Calculated work function, mean nearest-neighbour distance and density of states near the Fermi level of films with (001) faces that contain platinum

For 6 films with (001) faces that contain platinum, the work function, mean nearest-neighbour distance and density of states near the Fermi level were calculated with PBE using GPAW 26.7.0, and the results are collected in the table below.

| crystal | crystal structure | film | work function (eV) | mean nearest-neighbour distance (Å) | DOS within 0.2 eV of the Fermi level (states/eV per atom) |
|---|---|---|---|---|---|
| V3Ni2Pt4(001) | – | 13 Å, Ni at the surface | 4.7 | 2.613 | 1.19 |
| TiAl3Pt(001) | – | 10 Å, Pt at the surface | 4.7 | 2.621 | 0.77 |
| Zr2NiPt(001) | – | 8 Å, Pt at the surface | 4.2 | 2.673 | 0.91 |
| VPt2(001) | Immm | 4.2 Å | 5.4 | 2.738 | 1.88 |
| Pt(001) | fcc | 6.0 Å | 5.7 | 2.759 | 1.93 |
| Pd3Pt2(001) | – | 10 Å, Pt at the surface | 5.7 | 2.764 | 2.16 |

At 2.16 states/eV per atom, the density of states near the Fermi level of Pd3Pt2(001) is the highest in the set. At the other end, TiAl3Pt(001) has a density of states near the Fermi level of 0.77 states/eV per atom. Crystals with a higher density of states near the Fermi level generally have a larger work function as well, although the trend is not without exceptions. The tendency does not hold for Zr2NiPt(001) and TiAl3Pt(001). The density of states near the Fermi level is 0.91 states/eV per atom for Zr2NiPt(001) and 0.77 states/eV per atom for TiAl3Pt(001), while the work function is 4.2 eV and 4.7 eV respectively, so the work function of Zr2NiPt(001) is smaller.